The table lists electron affinity and band gap for 9 films with (11-20) faces, calculated with PBE in VASP.

| crystal | crystal structure | film | electron affinity (eV) | band gap (eV) |
|---|---|---|---|---|
| Zn3GeO4(11-20) | R3m | 5.1 Å | 4.374 | 1.383 |
| ZnCdBrN(11-20) | R3m | 5.2 Å | 4.350 | 0.624 |
| Cd2AsBr(11-20) | P3m1 | 6.7 Å | 4.164 | 1.111 |
| ZnCd2SeS2(11-20) | P3m1 | 6.2 Å | 4.082 | 1.752 |
| GaAlAs2(11-20) | P3m1 | 4.0 Å | 3.707 | 1.893 |
| BeTe(11-20) | wurtzite | 12.0 Å | 3.072 | 2.269 |
| KYS2(11-20) | R-3m | 10.1 Å | 2.404 | 2.048 |
| SiC(11-20) | wurtzite | 7.7 Å, H-capped | 2.070 | 3.084 |
| LuYO3(11-20) | P-3m1 | 7.2 Å | 1.771 | 2.657 |

- As a rule, where the electron affinity is larger, the band gap is smaller.
- Compare Zn3GeO4(11-20) with ZnCdBrN(11-20): the electron affinity of Zn3GeO4(11-20) is larger at 4.374 eV (against 4.350 eV), but its band gap of 1.383 eV is larger than the 0.624 eV of ZnCdBrN(11-20).
- Averaged over the 3 crystals that contain zinc, the electron affinity is 4.269 eV. The others average 2.865 eV.
- The electron affinity ranges from 1.771 eV for LuYO3(11-20) to 4.374 eV for Zn3GeO4(11-20).